# Shear modulus, density and volume per atom across crystals of space group Pm

Below you'll find 15 crystals of space group Pm with their shear modulus, density and volume per atom. These are calculated values. The method was PET-OMat-S, run in UPET.

```json
[
  {"crystal": "CoNi2Si2Ge", "shear modulus (GPa)": 61, "density (g/cm³)": 7.008, "volume per atom (Å³)": 12.0},
  {"crystal": "ScInN2", "shear modulus (GPa)": 101, "density (g/cm³)": 6.346, "volume per atom (Å³)": 12.3},
  {"crystal": "Al4Ga4AsN7", "shear modulus (GPa)": 91, "density (g/cm³)": 4.681, "volume per atom (Å³)": 12.4},
  {"crystal": "Ni3PdPt2Si2", "shear modulus (GPa)": 49, "density (g/cm³)": 11.698, "volume per atom (Å³)": 12.9},
  {"crystal": "CoNiPdPt", "shear modulus (GPa)": 85, "density (g/cm³)": 13.089, "volume per atom (Å³)": 13.3},
  {"crystal": "CoNi4Pt3Si8", "shear modulus (GPa)": 66, "density (g/cm³)": 8.574, "volume per atom (Å³)": 13.4},
  {"crystal": "Mn3WAs2P2", "shear modulus (GPa)": 88, "density (g/cm³)": 8.306, "volume per atom (Å³)": 14.0},
  {"crystal": "HfNb2WSi4", "shear modulus (GPa)": 91, "density (g/cm³)": 8.775, "volume per atom (Å³)": 15.6},
  {"crystal": "Sc3B5AsP7", "shear modulus (GPa)": 40, "density (g/cm³)": 3.176, "volume per atom (Å³)": 15.7},
  {"crystal": "Cu2Ag3PdSn2", "shear modulus (GPa)": 26, "density (g/cm³)": 9.560, "volume per atom (Å³)": 17.3},
  {"crystal": "TaNb2MoAs8", "shear modulus (GPa)": 78, "density (g/cm³)": 8.090, "volume per atom (Å³)": 18.2},
  {"crystal": "AlSb5P6", "shear modulus (GPa)": 19, "density (g/cm³)": 4.904, "volume per atom (Å³)": 23.2},
  {"crystal": "Ga5InSbAs2P3", "shear modulus (GPa)": 37, "density (g/cm³)": 4.740, "volume per atom (Å³)": 24.2},
  {"crystal": "Al2Ga5InAs8", "shear modulus (GPa)": 36, "density (g/cm³)": 4.743, "volume per atom (Å³)": 24.4},
  {"crystal": "Ga6In6Sb2AsP9", "shear modulus (GPa)": 33, "density (g/cm³)": 4.673, "volume per atom (Å³)": 25.2}
]
```

Crystals with a larger volume per atom mostly have a lower shear modulus. It is a tendency, not a strict rule. HfNb2WSi4 is one case that doesn't fit. Its volume per atom of 15.6 Å³ is larger than the 12.0 Å³ of CoNi2Si2Ge. Its shear modulus of 91 GPa is higher than the 61 GPa of CoNi2Si2Ge. ScInN2 has the highest shear modulus in the table, at 101 GPa. AlSb5P6 has the lowest, at 19 GPa.